In the following table you will find 7 crystals of the NiAs type together with their basal-plane Drude plasma energy and maximum zone-centre phonon frequency without LO shift. All of these numbers were calculated with PBE in VASP.

```
crystal	basal-plane Drude plasma energy (eV)	max. phonon at Γ, no LO shift (cm⁻¹)
CuBi	8.1	185.8
NiS	3.8	273.4
CuSn	8.4	220.1
AuHg	6.5	156.6
TaN	2.5	650.0
NiBi	6.5	203.0
HfN	3.7	642.2
```

Crystals with a higher basal-plane Drude plasma energy mostly have a lower maximum zone-centre phonon frequency without LO shift. The tendency does not hold for CuSn and AuHg. The basal-plane Drude plasma energy of CuSn is 8.4 eV and that of AuHg is 6.5 eV, but the maximum zone-centre phonon frequency without LO shift of CuSn, 220.1 cm⁻¹, is higher than the 156.6 cm⁻¹ of AuHg. Of all the crystals here, CuSn has the highest basal-plane Drude plasma energy (8.4 eV), while TaN has the lowest (2.5 eV).